**Crystals of two elements: density, volume per atom and shortest interatomic distance**

We look at 12 crystals of two elements. The table gives their density, volume per atom and shortest interatomic distance. The values were calculated in the unnamed plane-wave code with LDA.

```
crystal    structure  density (g/cm³)  volume per atom (Å³)  shortest distance (Å)
PbS        rock salt             7.96                  25.0                  2.923
ScAl3     Cu3Au type             3.19                  16.4                  2.852
TiAl          P4/mmm             4.06                  15.3                  2.766
AlRu       CsCl type             8.25                  12.9                  2.559
YN         rock salt             6.11                  14.0                  2.410
GaP      zinc blende             4.27                  19.6                  2.335
HfO2        fluorite            11.18                  10.4                  2.166
BAs      zinc blende             5.37                  13.2                  2.049
ZnO         wurtzite             5.97                  11.3                  1.944
Ga2O3       corundum             6.61                   9.4                  1.911
SiC           P6_3mc             3.28                  10.1                  1.871
Cu3N           Pm-3m             6.60                  12.9                  1.860
```

Crystals with a larger shortest interatomic distance mostly have a larger volume per atom as well. HfO2 has a larger shortest interatomic distance than Cu3N (2.166 Å against 1.860 Å). Yet its volume per atom is smaller: 10.4 Å³ against 12.9 Å³. A volume from LDA is usually slightly smaller than the measured one. This makes the density slightly too high.